**Calculated density and volume per atom of crystals of space group Pmmm**

Calculations with SevenNet-0 in SevenNet supplied the density and volume per atom of the 19 crystals of space group Pmmm shown in the table.

| crystal | density (g/cm³) | volume per atom (Å³) |
|---|---|---|
| NbWO5 | 5.938 | 14.252 |
| CaCuSO | 3.925 | 16.042 |
| YTiC4 | 5.439 | 9.405 |
| Sn4TeSeS2 | 5.596 | 27.655 |
| Cs2CdPbBrCl5 | 4.004 | 34.940 |
| Ce4CdCu2Au | 9.014 | 22.957 |
| HfTi2SiO8 | 5.594 | 10.644 |
| SiGeO4 | 5.141 | 8.866 |
| CaMnO2 | 4.131 | 12.764 |
| MnFe4Pd2Pt | 10.959 | 12.998 |
| Zr3SiO8 | 5.657 | 10.512 |
| ZrVN2 | 6.532 | 10.816 |
| Ti2TaAl3 | 6.025 | 16.427 |
| FeCoPtRh | 13.004 | 13.177 |
| Sr2Zr2Te3O3 | 5.198 | 25.190 |
| HfNb3O8 | 6.510 | 12.439 |
| Sr2Zr2S3O3 | 4.183 | 19.923 |
| CaFePb2O4 | 7.386 | 16.139 |
| MnNi5CuPt | 10.658 | 11.823 |

The volume per atom ranges from 8.866 Å³ for SiGeO4 to 34.940 Å³ for Cs2CdPbBrCl5. Knowing the density of one of these crystals gives little indication of its volume per atom. A crystal's density is the ratio of the mean atomic mass to the volume per atom. For masses in u and volumes in Å³, this ratio multiplied by 1.6605 yields g/cm³. The mean volume per atom is 10.007 Å³ for the 3 crystals that contain silicon and 17.309 Å³ for all other crystals in the table. Sn4TeSeS2 and HfTi2SiO8 have nearly the same density (5.596 g/cm³ and 5.594 g/cm³) but clearly different values of the volume per atom, at 27.655 Å³ and 10.644 Å³. Calculations of this kind do not establish whether all of these crystals can be synthesized, and some of them exist only as theoretical structures.